Here we collect the elastic constant C11, mean nearest-neighbour distance and minimum optical phonon frequency of 7 crystals that contain bismuth. The values come from calculations with LDA, run in CP2K 2026.2.

| crystal | structure | C11 (GPa) | mean nearest-neighbour distance (Å) | min. optical phonon at Γ (cm⁻¹) |
|---|---|---|---|---|
| ScAlBi2O6 | P-6m2 | 204.07 | 2.030 | 52.83 |
| Ca6PbBiN2 | Fm-3m | 118.44 | 2.602 | 71.84 |
| BiSbSe3 | R3m | 100.80 | 2.850 | 51.70 |
| Bi2SbS3 | P3m1 | 99.10 | 2.789 | 22.24 |
| Bi2TeSeS | R3m | 97.01 | 2.884 | 43.04 |
| BiSbTe3 | R3m | 83.47 | 3.051 | 47.61 |
| YBiI6 | R3 | 25.71 | 2.988 | 36.48 |

Of all crystals here, ScAlBi2O6 has the highest elastic constant C11, with 204.07 GPa. At the other end is YBiI6, with 25.71 GPa. The mean nearest-neighbour distance and the elastic constant C11 tend to move in opposite directions. A larger mean nearest-neighbour distance usually goes with a lower elastic constant C11. BiSbSe3 and Bi2SbS3 go against this trend. BiSbSe3 has the larger mean nearest-neighbour distance of the two, 2.850 Å against 2.789 Å. Yet its elastic constant C11 is higher: 100.80 GPa against 99.10 GPa.